The table lists the mean nearest-neighbour distance and minimum direct gap of 8 crystals of space group Pnma. The values were calculated with PBE in VASP.

\begin{tabular}{lrr}
\hline
crystal & mean nearest-neighbour distance (Å) & minimum direct gap (eV) \\
\hline
Sb2Se3 & 2.67 & 0.79 \\
Bi2S3 & 2.67 & 1.38 \\
Sr2WO5 & 2.06 & 2.85 \\
SrH2 & 2.48 & 3.84 \\
Li3AsO4 & 1.81 & 4.16 \\
MgSiO3 & 1.85 & 5.53 \\
KClO4 & 1.71 & 5.57 \\
YF3 & 2.25 & 7.62 \\
\hline
\end{tabular}

The minimum direct gap and the mean nearest-neighbour distance tend to move in opposite directions. A larger minimum direct gap usually goes with a smaller mean nearest-neighbour distance. The tendency does not hold for YF3 and Li3AsO4. The minimum direct gap of YF3 is larger: 7.62 eV against 4.16 eV. But its mean nearest-neighbour distance is larger: 2.25 Å against 1.81 Å.